Surface energy and electron affinity of films with (11-20) faces that contain carbon

Using VASP at the PBEsol level, we obtained the surface energy and electron affinity of 13 films with (11-20) faces that contain carbon, as listed below.

```json
[
  {"crystal": "Si5GeC2(11-20)", "crystal structure": "R3m", "film": "6.5 Å", "surface energy (J/m²)": 0.93, "electron affinity (eV)": 4.540},
  {"crystal": "HfSiC2(11-20)", "crystal structure": "P3m1", "film": "6.7 Å", "surface energy (J/m²)": 1.63, "electron affinity (eV)": 2.674},
  {"crystal": "KCaCO3F(11-20)", "crystal structure": "P-6m2", "film": "10.2 Å", "surface energy (J/m²)": 0.45, "electron affinity (eV)": 1.652},
  {"crystal": "Ga2CS(11-20)", "crystal structure": "R3m", "film": "5.3 Å", "surface energy (J/m²)": 1.23, "electron affinity (eV)": 4.567},
  {"crystal": "VAlC2(11-20)", "crystal structure": "R3m", "film": "8.1 Å", "surface energy (J/m²)": 2.18, "electron affinity (eV)": 3.904},
  {"crystal": "TaSi3C4(11-20)", "crystal structure": "P3m1", "film": "6.3 Å", "surface energy (J/m²)": 2.36, "electron affinity (eV)": 4.224},
  {"crystal": "Si3Ge2C(11-20)", "crystal structure": "P3m1", "film": "3.6 Å", "surface energy (J/m²)": 0.61, "electron affinity (eV)": 4.414},
  {"crystal": "In2TeC(11-20)", "crystal structure": "R3m", "film": "5.9 Å", "surface energy (J/m²)": 0.65, "electron affinity (eV)": 4.338},
  {"crystal": "Si2GeSnC2(11-20)", "crystal structure": "P3m1", "film": "3.5 Å", "surface energy (J/m²)": 0.82, "electron affinity (eV)": 4.170},
  {"crystal": "VGaC2(11-20)", "crystal structure": "R3m", "film": "9.8 Å", "surface energy (J/m²)": 1.98, "electron affinity (eV)": 3.949},
  {"crystal": "TiSiGeC(11-20)", "crystal structure": "P3m1", "film": "3.6 Å", "surface energy (J/m²)": 1.24, "electron affinity (eV)": 3.289},
  {"crystal": "TiSi3C4(11-20)", "crystal structure": "P3m1", "film": "7.8 Å", "surface energy (J/m²)": 2.46, "electron affinity (eV)": 4.161},
  {"crystal": "Al2CS(11-20)", "crystal structure": "R3m", "film": "6.8 Å", "surface energy (J/m²)": 1.16, "electron affinity (eV)": 4.093}
]
```

In the present data, surface energy and electron affinity vary largely independently of each other. TiSi3C4(11-20) shows the highest surface energy in the set, 2.46 J/m², and KCaCO3F(11-20) the lowest, 0.45 J/m². The 4 crystals that contain germanium have a mean surface energy of 0.90 J/m², compared with 1.57 J/m² for the rest.